### Table of density, elastic constant C11 and Poisson's ratio for crystals of space group R3m that contain tin

Below are density, elastic constant C11 and Poisson's ratio for 8 crystals of space group R3m that contain tin. Every value comes from PET-OMAD-S calculations done in UPET 0.3.1.

```json
[
  {"crystal": "SiSn2Pb5", "density (g/cm³)": 7.36, "C11 (GPa)": 49.79, "Poisson's ratio": 0.34},
  {"crystal": "SnPbTeSe", "density (g/cm³)": 7.44, "C11 (GPa)": 70.43, "Poisson's ratio": 0.33},
  {"crystal": "Ge4SnPb4C", "density (g/cm³)": 7.34, "C11 (GPa)": 73.04, "Poisson's ratio": 0.33},
  {"crystal": "MgSnTeSe", "density (g/cm³)": 5.58, "C11 (GPa)": 79.07, "Poisson's ratio": 0.28},
  {"crystal": "Si5Ge4Sn", "density (g/cm³)": 4.09, "C11 (GPa)": 126.76, "Poisson's ratio": 0.28},
  {"crystal": "Si9Sn", "density (g/cm³)": 2.90, "C11 (GPa)": 140.86, "Poisson's ratio": 0.28},
  {"crystal": "MgSnN2", "density (g/cm³)": 5.05, "C11 (GPa)": 220.75, "Poisson's ratio": 0.30},
  {"crystal": "Mg4SiSn3N8", "density (g/cm³)": 4.66, "C11 (GPa)": 240.13, "Poisson's ratio": 0.29}
]
```

As a rule, though with exceptions, the density is lower in crystals whose elastic constant C11 is higher. Compared with Si5Ge4Sn, MgSnN2 has a higher elastic constant C11, 220.75 GPa against 126.76 GPa, and nevertheless a higher density, 5.05 g/cm³ against 4.09 g/cm³. A further pair goes against the trend as well. Compared with Si9Sn, Mg4SiSn3N8 has the higher elastic constant C11, 240.13 GPa against 140.86 GPa, but its density, at 4.66 g/cm³, is higher than the 2.90 g/cm³ of Si9Sn. At the top of the range sits Mg4SiSn3N8, with an elastic constant C11 of 240.13 GPa. SiSn2Pb5 is at the bottom with 49.79 GPa. Among the 3 crystals that contain lead, the mean elastic constant C11 comes to 64.42 GPa, while the others have a mean of 161.51 GPa.

Some of these crystals exist only on paper, and the calculations here do not show which of them can be made.